### Crystals that contain indium: mean nearest-neighbour distance and formation energy

For 11 crystals that contain indium, the following table gives the mean nearest-neighbour distance and formation energy as calculated with RPBE in SIESTA 5.4.2. The formula fixes the mean atomic mass, so this column does not depend on the calculations.

| crystal | mean atomic mass (u) | mean nearest-neighbour distance (Å) | formation energy (eV/atom) |
|---|---|---|---|
| Mg3In3Ge2 (Pm) | 70.3 | 2.94 | -0.0373 |
| Al11In (Amm2) | 34.3 | 2.83 | 0.0694 |
| GaInS2 (P4/mmm) | 62.2 | 2.78 | -0.3921 |
| InCuPd (P3m1) | 94.9 | 2.71 | -0.1735 |
| In2SbP (P3m1) | 95.6 | 2.70 | -0.1467 |
| InB6Sb7 (R3m) | 73.7 | 2.36 | 0.3695 |
| La2InBiO6 (P-6m2) | 69.8 | 2.30 | -2.2998 |
| Ca2InAuO4 (P4/mmm) | 57.0 | 2.30 | -1.5341 |
| Sc3InO6 (R3) | 34.6 | 2.10 | -2.8958 |
| AlGaIn2O6 (R3) | 42.2 | 2.02 | -1.8396 |
| Al2GaInO6 (R3) | 33.5 | 1.96 | -2.1136 |

The mean nearest-neighbour distance ranges from 1.96 Å for Al2GaInO6 to 2.94 Å for Mg3In3Ge2. The mean nearest-neighbour distance and the formation energy largely go together: a larger mean nearest-neighbour distance usually comes with a higher formation energy. Compared with InB6Sb7, GaInS2 has a larger mean nearest-neighbour distance, 2.78 Å against 2.36 Å, but a formation energy that is lower, -0.3921 eV/atom against 0.3695 eV/atom.